Given: the density, effective electron mass, lattice parameter a and minimum direct gap of 7 crystals of space group F-43m that contain oxygen, as calculated with r2SCAN in VASP 6.6.1.

| crystal | density (g/cm³) | electron mass (mₑ) | a (Å) | minimum direct gap (eV) |
|---|---|---|---|---|
| SiPb6O8 | 7.7 | 0.5 | 10.65 | 2.791 |
| NaLaZrHfO6 | 6.4 | 2.8 | 8.20 | 3.261 |
| SiSn6O8 | 5.2 | 0.5 | 10.36 | 2.045 |
| Sc4ZnCdO8 | 4.6 | 0.4 | 8.90 | 3.629 |
| SiGe6O8 | 4.1 | 0.6 | 9.87 | 2.947 |
| BeWO4 | 3.5 | 2.9 | 7.83 | 5.362 |
| K2ScBO4 | 2.7 | 0.5 | 7.86 | 3.602 |

Of these, SiPb6O8 has the highest density (7.7 g/cm³) and K2ScBO4 the lowest density (2.7 g/cm³). Where the density is higher, the lattice parameter a tends to be larger as well. The tendency does not hold for NaLaZrHfO6 against SiGe6O8. With a density of 6.4 g/cm³ against 4.1 g/cm³, NaLaZrHfO6 still has a lattice parameter a of 8.20 Å, which is smaller than the 9.87 Å of SiGe6O8.